# Crystals of three elements: maximum zone-centre phonon frequency without LO shift, transverse speed of sound, elastic constant C12 and Poisson's ratio

In MACE, with MACE-MPA-0, the maximum zone-centre phonon frequency without LO shift, transverse speed of sound, elastic constant C12 and Poisson's ratio were calculated for 11 crystals of three elements, and the table reports the results.

```json
[
  {"crystal": "MgSiO3", "structure": "R32", "max. phonon at Γ, no LO shift (cm⁻¹)": 809.86, "transverse speed of sound (km/s)": 5.6, "C12 (GPa)": 151.58, "Poisson's ratio": 0.26},
  {"crystal": "TaMo5N6", "structure": "P3m1", "max. phonon at Γ, no LO shift (cm⁻¹)": 550.32, "transverse speed of sound (km/s)": 2.0, "C12 (GPa)": 187.84, "Poisson's ratio": 0.43},
  {"crystal": "BeHgS2", "structure": "R3m", "max. phonon at Γ, no LO shift (cm⁻¹)": 558.50, "transverse speed of sound (km/s)": 2.1, "C12 (GPa)": 39.55, "Poisson's ratio": 0.33},
  {"crystal": "Cs6I4O", "structure": "R-3c", "max. phonon at Γ, no LO shift (cm⁻¹)": 191.08, "transverse speed of sound (km/s)": 1.1, "C12 (GPa)": 5.89, "Poisson's ratio": 0.27},
  {"crystal": "Hf5WN6", "structure": "P4/mmm", "max. phonon at Γ, no LO shift (cm⁻¹)": 484.39, "transverse speed of sound (km/s)": 2.9, "C12 (GPa)": 251.42, "Poisson's ratio": 0.33},
  {"crystal": "Ni5CuSe6", "structure": "R-3", "max. phonon at Γ, no LO shift (cm⁻¹)": 183.25, "transverse speed of sound (km/s)": 1.7, "C12 (GPa)": 99.16, "Poisson's ratio": 0.41},
  {"crystal": "VBeN2", "structure": "P6_3/mmc", "max. phonon at Γ, no LO shift (cm⁻¹)": 651.77, "transverse speed of sound (km/s)": 4.4, "C12 (GPa)": 290.66, "Poisson's ratio": 0.34},
  {"crystal": "Ba3PN", "structure": "Pm-3m", "max. phonon at Γ, no LO shift (cm⁻¹)": 96.24, "transverse speed of sound (km/s)": 2.0, "C12 (GPa)": 19.43, "Poisson's ratio": 0.27},
  {"crystal": "Co8Si7Ge", "structure": "R3", "max. phonon at Γ, no LO shift (cm⁻¹)": 418.50, "transverse speed of sound (km/s)": 4.2, "C12 (GPa)": 161.83, "Poisson's ratio": 0.28},
  {"crystal": "BaBe3O4", "structure": "P-62c", "max. phonon at Γ, no LO shift (cm⁻¹)": 874.77, "transverse speed of sound (km/s)": 4.0, "C12 (GPa)": 94.63, "Poisson's ratio": 0.27},
  {"crystal": "Pt3IrSi4", "structure": "I4mm", "max. phonon at Γ, no LO shift (cm⁻¹)": 360.25, "transverse speed of sound (km/s)": 2.3, "C12 (GPa)": 131.08, "Poisson's ratio": 0.34}
]
```

In general, a higher maximum zone-centre phonon frequency without LO shift goes with a higher transverse speed of sound in this table. The tendency does not hold for BeHgS2 and Co8Si7Ge. Of the two, BeHgS2 has the higher maximum zone-centre phonon frequency without LO shift (558.50 cm⁻¹ against 418.50 cm⁻¹), while its transverse speed of sound is lower: 2.1 km/s against 4.2 km/s. Averaged over the 3 crystals that contain beryllium, the maximum zone-centre phonon frequency without LO shift comes to 695.01 cm⁻¹. For the others the mean is 386.74 cm⁻¹.